### A table of films with (110) faces with their mean nearest-neighbour distance, band gap, ionisation energy and electron affinity

The following table holds 10 films with (110) faces. For each of them the mean nearest-neighbour distance, band gap, ionisation energy and electron affinity were calculated with optB88-vdW, and the program used was CP2K.

| crystal | crystal structure | film | mean nearest-neighbour distance (Å) | band gap (eV) | ionisation energy (eV) | electron affinity (eV) |
|---|---|---|---|---|---|---|
| BaSrF4(110) | – | 8 Å, Ba at the surface | 2.509 | 5.1 | 6.098 | 0.966 |
| SrF2(110) | – | 8 Å, Sr at the surface | 2.453 | 5.6 | 6.763 | 1.173 |
| SrCaF4(110) | – | 8 Å, Ca at the surface | 2.352 | 5.7 | 7.123 | 1.464 |
| SrPbF4(110) | – | 8 Å, Pb at the surface | 2.458 | 4.5 | 6.304 | 1.846 |
| YIrC2(110) | Amm2 | 8.5 Å | 1.814 | 0.3 | 3.927 | 3.655 |
| SnS(110) | Pnma | 7.6 Å | 2.608 | 1.2 | 5.213 | 4.046 |
| Ta2O5(110) | Cmmm | 11.1 Å | 1.901 | 2.4 | 6.730 | 4.299 |
| ZnSnAs2(110) | I-42d | 8.3 Å | 2.540 | 0.5 | 4.906 | 4.374 |
| PtI2(110) | P2_1/c | 10.3 Å | 2.664 | 0.5 | 5.557 | 5.080 |
| CdO(110) | zinc blende | 10.9 Å | 2.179 | 0.4 | 5.949 | 5.500 |

Of all the crystals in the table, SrCaF4(110) has the largest band gap, 5.7 eV, and YIrC2(110) the smallest, 0.3 eV. In most of the table, the band gap grows with the ionisation energy, so that a higher ionisation energy tends to come with a larger band gap. Ta2O5(110) and BaSrF4(110) go against this. Although Ta2O5(110) has the higher ionisation energy of the two (6.730 eV and 6.098 eV), its band gap of 2.4 eV is smaller than the 5.1 eV of BaSrF4(110). The 4 crystals that contain fluorine have a mean band gap of 5.2 eV, the others one of 0.9 eV. SrF2(110) and Ta2O5(110) have nearly the same ionisation energy, 6.763 eV and 6.730 eV, but clearly different band gaps: 5.6 eV and 2.4 eV.